## Calculated values: mean nearest-neighbour distance, maximum zone-centre phonon frequency without LO shift, minimum optical phonon frequency and density of crystals of space group Cmmm that contain sulfur

Calculations with PET-MAD-S 1.6 in UPET 0.3.1 supplied the mean nearest-neighbour distance, maximum zone-centre phonon frequency without LO shift, minimum optical phonon frequency and density of the 6 crystals of space group Cmmm that contain sulfur shown in the table.

| crystal | mean nearest-neighbour distance (Å) | max. phonon at Γ, no LO shift (cm⁻¹) | min. optical phonon at Γ (cm⁻¹) | density (g/cm³) |
|---|---|---|---|---|
| VInS2O2 | 2.0624 | 649 | −148.58 | 4.8 |
| KTa2AgS6 | 2.5239 | 465 | −121.29 | 5.5 |
| Ta2CuAgS6 | 2.4653 | 422 | −118.63 | 6.0 |
| VGaS4 | 2.3229 | 405 | −127.03 | 3.7 |
| Nb2S5 | 2.3800 | 386 | −236.98 | 3.3 |
| Hg4Te3S | 2.8569 | 271 | −39.49 | 9.1 |

The density is highest for Hg4Te3S, with 9.1 g/cm³, and lowest for Nb2S5, with 3.3 g/cm³. Crystals with a higher density generally have a higher minimum optical phonon frequency as well. Take VInS2O2 and VGaS4. The density of VInS2O2 is higher, 4.8 g/cm³ against 3.7 g/cm³, but its minimum optical phonon frequency, −148.58 cm⁻¹, is lower than that of VGaS4, −127.03 cm⁻¹. Imaginary phonon frequencies are listed as negative values in the table. Their presence shows that the structure is not stable in this form.